**Results for crystals that contain hydrogen: bulk modulus and band gap**

In this experiment the bulk modulus and band gap of 8 crystals that contain hydrogen were computed with r2SCAN, and VASP 6.6.1 was used for all runs. The table collects the results.

```json
[
  {"crystal": "Cs2PtH6 (Fm-3m)", "bulk modulus (GPa)": 14.07, "band gap (eV)": 4.2},
  {"crystal": "CaMg3H8 (Immm)", "bulk modulus (GPa)": 47.99, "band gap (eV)": 3.3},
  {"crystal": "Al3GaH12 (R-3m)", "bulk modulus (GPa)": 37.28, "band gap (eV)": 2.6},
  {"crystal": "Sc3GaH12 (R-3m)", "bulk modulus (GPa)": 27.86, "band gap (eV)": 1.6},
  {"crystal": "GaIn3H12 (R-3m)", "bulk modulus (GPa)": 29.95, "band gap (eV)": 0.9},
  {"crystal": "YH2 (fluorite)", "bulk modulus (GPa)": 85.75, "band gap (eV)": 0.0},
  {"crystal": "ScH2 (fluorite)", "bulk modulus (GPa)": 101.60, "band gap (eV)": 0.0},
  {"crystal": "HfH2 (I4/mmm)", "bulk modulus (GPa)": 157.51, "band gap (eV)": 0.0}
]
```

- The highest bulk modulus in this set belongs to HfH2 (157.51 GPa) and the lowest to Cs2PtH6 (14.07 GPa).
- The bulk modulus and the band gap move mostly in opposite directions: a higher bulk modulus usually goes with a smaller band gap.
- The tendency does not hold for CaMg3H8 compared with Sc3GaH12. With 47.99 GPa its bulk modulus is higher than the 27.86 GPa of Sc3GaH12, while its band gap of 3.3 eV is larger than 1.6 eV.
- A mean bulk modulus of 31.70 GPa is found for the 3 crystals that contain gallium, compared with 81.38 GPa for all others.